Calculated Young's modulus, bulk modulus and density of 17 crystals of two elements (r2SCAN, the unnamed code).

<table>
<tr><th>crystal</th><th>Young's modulus (GPa)</th><th>bulk modulus (GPa)</th><th>density (g/cm³)</th></tr>
<tr><td>VN (WC type)</td><td>665.36</td><td>356.93</td><td>6.36</td></tr>
<tr><td>NbO (Pm-3m)</td><td>396.46</td><td>259.93</td><td>7.23</td></tr>
<tr><td>ReO3 (ReO3 type)</td><td>356.57</td><td>265.84</td><td>7.40</td></tr>
<tr><td>Nb2C (CdI2 type)</td><td>271.49</td><td>233.38</td><td>7.75</td></tr>
<tr><td>AlNi3 (Cu3Au type)</td><td>262.15</td><td>202.59</td><td>7.69</td></tr>
<tr><td>ZrO2 (P4_2/mnm)</td><td>256.37</td><td>213.09</td><td>5.30</td></tr>
<tr><td>Zn3Mo (Cu3Au type)</td><td>221.81</td><td>153.68</td><td>8.66</td></tr>
<tr><td>V2Co (I4/mcm)</td><td>177.54</td><td>221.62</td><td>7.18</td></tr>
<tr><td>ScP (rock salt)</td><td>171.75</td><td>102.60</td><td>3.35</td></tr>
<tr><td>V7Co (I4/mmm)</td><td>168.72</td><td>207.05</td><td>6.79</td></tr>
<tr><td>LuAu (CsCl type)</td><td>113.41</td><td>105.99</td><td>14.35</td></tr>
<tr><td>ThSc3 (Cu3Au type)</td><td>80.71</td><td>53.27</td><td>5.73</td></tr>
<tr><td>Lu2Se3 (Immm)</td><td>78.25</td><td>49.30</td><td>7.13</td></tr>
<tr><td>SiO2 (P4_12_12)</td><td>64.60</td><td>14.56</td><td>2.32</td></tr>
<tr><td>SiSn3 (Fmm2)</td><td>64.14</td><td>47.14</td><td>4.86</td></tr>
<tr><td>GeO2 (I-42d)</td><td>46.40</td><td>28.09</td><td>3.62</td></tr>
<tr><td>Mg3Bi2 (P-3m1)</td><td>44.66</td><td>40.91</td><td>5.84</td></tr>
</table>

- In most cases a crystal with a higher bulk modulus also has a higher Young's modulus.
- Compared with AlNi3, V2Co has the higher bulk modulus (221.62 GPa against 202.59 GPa), yet its Young's modulus of 177.54 GPa is lower than the 262.15 GPa of AlNi3.
- V7Co and Zn3Mo also depart from the tendency: the bulk modulus of V7Co is higher (207.05 GPa against 153.68 GPa), but its Young's modulus is lower (168.72 GPa against 221.81 GPa).
- The Young's modulus ranges from 44.66 GPa for Mg3Bi2 to 665.36 GPa for VN.